This page gathers substitution energy, change in volume per atom and distance to the site's neighbours for 9 iron-doped crystals. None of these numbers are measured. They come from SevenNet-l3i5 calculations run in SevenNet 0.13.0.

\begin{tabular}{lrrrrr}
\hline
crystal & crystal structure & defect & substitution energy (eV) & change in volume (\%) & mean distance to neighbours (Å) \\
\hline
TaNbCo4 & F-43m & Fe-doped, cell of 24 atoms & 0.0 & 0.4 & 2.3740 \\
GaIn3Te4 & I-42m & Fe-doped, cell of 32 atoms & 1.0 & -0.6 & 2.6315 \\
Ni4CuAuSn2 & R-3m & Fe-doped, cell of 32 atoms & 0.8 & 0.1 & 2.8331 \\
AlNi & R-3m & Fe-doped, +1.6\% biaxial strain in the (0001) plane, cell of 32 atoms & 0.4 & -0.1 & 2.6343 \\
GaIn3P4 & Amm2 & Fe-doped, cell of 32 atoms & 1.1 & -2.3 & 2.2434 \\
HfTiN & Cmmm & Fe-doped, cell of 24 atoms & 2.4 & -1.5 & 2.0983 \\
BaSi2 & Pnma & Fe-doped, cell of 48 atoms & 1.5 & -0.3 & 2.1096 \\
CoSi & P2\_13 & Fe-doped, cell of 32 atoms & 0.3 & 0.0 & 2.5407 \\
Cu2ZnSnS4 & I-42m & Fe-doped, cell of 32 atoms & 0.9 & -0.4 & 2.2944 \\
\hline
\end{tabular}

The substitution energy ranges from 0.0 eV for Fe-doped TaNbCo4 up to 2.4 eV for Fe-doped HfTiN. Crystals with a higher substitution energy tend to have a smaller change in volume per atom, though not in every case. Not every pair follows this. For Fe-doped BaSi2 the substitution energy is 1.5 eV and the change in volume per atom is -0.3 %. For Fe-doped GaIn3Te4 they are 1.0 eV and -0.6 %. So the higher substitution energy here comes with the larger change in volume per atom. The defect energies are for neutral defects, with atoms exchanged with the pure elements.